Results for crystals of two elements: densities of states near the Fermi level

We calculated densities of states near the Fermi level for 6 crystals of two elements with rSCAN in Quantum ESPRESSO, and the results are collected in the table below. Before these calculations, the structures were relaxed with a different method, PBE. Unlike the other columns, mean atomic mass follows from the chemical formula alone.

| crystal | DOS within 0.2 eV of the Fermi level (states/eV per atom) | mean atomic mass (u) |
|---|---|---|
| Cu2Pt3 (P-3m1) | 1.169 | 142 |
| RuMo (P3m1) | 0.836 | 99 |
| ZnNi (P4/mmm) | 0.286 | 62 |
| CoSi (CsCl type) | 0.273 | 44 |
| Al3Cu2 (P-3m1) | 0.237 | 42 |
| NbN (WC type) | 0.080 | 53 |

In most cases a higher density of states near the Fermi level goes along with a higher mean atomic mass. Compare CoSi with NbN: CoSi has the higher density of states near the Fermi level, 0.273 states/eV per atom against 0.080 states/eV per atom, and still its mean atomic mass is lower, 44 u against 53 u. Of all the crystals listed, Cu2Pt3 has the highest density of states near the Fermi level (1.169 states/eV per atom) and NbN the lowest (0.080 states/eV per atom).